### Calculated band gap, minimum optical phonon frequency and maximum zone-centre phonon frequency without LO shift for crystals that contain nitrogen

Using GPAW at the PBEsol+D3(BJ) level, we have calculated the band gap, minimum optical phonon frequency and maximum zone-centre phonon frequency without LO shift of 8 crystals that contain nitrogen, and the table below sets them side by side.

```
crystal,band gap (eV),min. optical phonon at Γ (cm⁻¹),"max. phonon at Γ, no LO shift (cm⁻¹)"
InN (wurtzite),0.0,82,579.9
GaIn3N4 (P-43m),0.0,115,633.0
KLiSnN2 (P-4m2),0.7,97,577.6
Li3N (P6_3/mmc),1.2,247,656.3
GaN (wurtzite),1.8,132,713.6
GaAl3N4 (P-4m2),3.2,180,828.1
GaAl3N4 (P-43m),3.3,242,716.1
BN (wurtzite),4.9,470,1125.5
```

We can see a general tendency here: where the maximum zone-centre phonon frequency without LO shift is higher, the band gap is mostly larger as well. The tendency does not hold for GaIn3N4 and KLiSnN2. With a higher maximum zone-centre phonon frequency without LO shift (633.0 cm⁻¹ against 577.6 cm⁻¹), GaIn3N4 still has a smaller band gap (0.0 eV against 0.7 eV).